## Calculated band gaps of crystals that contain oxygen

We calculated the band gaps of 8 crystals that contain oxygen. The calculations used r2SCAN0 and were run in VASP. These calculations start from structures relaxed with a different method, LDA. Unlike the other columns, the mean atomic mass was not calculated. It is taken from the formula.

```
crystal,structure,band gap (eV),mean atomic mass (u)
HfTiPb2O6,P4mm,3.87,73.68
TiSnPb2O6,P4mm,3.92,67.70
LiLa4AuO8,Cmmm,3.59,63.40
LiLa4CuO8,Cmmm,3.65,53.87
CaTiO3,cubic perovskite,4.53,27.19
SiO2,I-42d,8.90,20.03
SrCaTi2O6,Fm-3m,4.49,31.94
Ca2LiLaTi4O12,I4/mmm,4.61,30.47
```

As a tendency, the band gap is smaller in crystals whose mean atomic mass is higher. HfTiPb2O6 and LiLa4AuO8 break the tendency. With 73.68 u, HfTiPb2O6 has a higher mean atomic mass than LiLa4AuO8, which has 63.40 u. Yet the band gap of HfTiPb2O6, 3.87 eV, is larger than that of LiLa4AuO8, 3.59 eV. The band gap is largest for SiO2 (8.90 eV) and smallest for LiLa4AuO8 (3.59 eV).